### Crystals that contain silver: computed elastic constant C12, elastic constant C44 and Poisson's ratio

The table lists the elastic constant C12, elastic constant C44 and Poisson's ratio of 15 crystals that contain silver, which we calculate with HSE06 in the unnamed plane-wave code.

| crystal | C12 (GPa) | C44 (GPa) | Poisson's ratio |
|---|---|---|---|
| Ca2GaAgSe4 (I-42m) | 37 | 6 | 0.417 |
| ZrTiAg (P4/nmm) | 110 | 59 | 0.316 |
| SrCuAgGe2 (I-4m2) | 24 | 45 | 0.261 |
| Zn2AlAgTe4 (I-42m) | 37 | 28 | 0.304 |
| AlGaAg2O4 (R-3m) | 91 | 16 | 0.348 |
| CuAg (WC type) | 94 | 27 | 0.355 |
| Ba2AgSbO6 (I4/m) | 84 | 20 | 0.335 |
| LiCdAgSiS4 (I-4) | 48 | 24 | 0.323 |
| Y3Zn2Ag (P4/mmm) | 48 | 43 | 0.267 |
| NaCdAgSiS4 (I-4) | 45 | 16 | 0.351 |
| Ag3P (ReO3 type) | 10 | 1 | 0.381 |
| AgAsN2 (I-42d) | 103 | 74 | 0.328 |
| GaAgO2 (R-3m) | 92 | 15 | 0.357 |
| LaAgO2 (R-3m) | 62 | 10 | 0.376 |
| Ga2CuAgSe4 (I-4) | 48 | 33 | 0.319 |

Crystals with a higher Poisson's ratio mostly have a lower elastic constant C44. A comparison of AgAsN2 and Zn2AlAgTe4 runs against this tendency. AgAsN2 has the higher Poisson's ratio of the two (0.328 against 0.304), while its elastic constant C44 (74 GPa) is higher than that of Zn2AlAgTe4 (28 GPa). We do not establish here that all of these crystals can be made. Some of them exist only on paper.